## Calculated mean nearest-neighbour distance, longitudinal speed of sound, formation energy and elastic constant C13 of crystals of two elements

Using the unnamed code at the PBEsol level, we obtain the mean nearest-neighbour distance, longitudinal speed of sound, formation energy and elastic constant C13 for 8 crystals of two elements. The table below summarizes them.

```
crystal	structure	mean nearest-neighbour distance (Å)	longitudinal speed of sound (km/s)	formation energy (eV/atom)	C13 (GPa)
Ta2N	P-31m	2.137	5.69	-1.053	216
Nb2N3	P-3m1	1.846	8.53	-0.960	186
TaN	WC type	2.216	6.81	-1.333	160
TiMo8	I4/mmm	2.694	6.47	-0.089	158
In3Ir2	P-3m1	2.716	4.20	-0.111	101
Hf5Se4	I4/m	2.735	3.92	-1.024	76
LaCu2	P6/mmm	2.678	3.72	-0.168	56
Bi2Se3	P-3m1	2.889	2.41	-0.371	13
```

Ta2N shows the highest elastic constant C13 in the table (216 GPa), while Bi2Se3 shows the lowest (13 GPa). As a rule, though not without exception, the crystals with the higher longitudinal speed of sound also show the higher elastic constant C13. TaN and Ta2N depart from the trend. With a longitudinal speed of sound of 6.81 km/s, TaN exceeds Ta2N (5.69 km/s), yet the elastic constant C13 of TaN, 160 GPa, is lower than that of Ta2N, 216 GPa.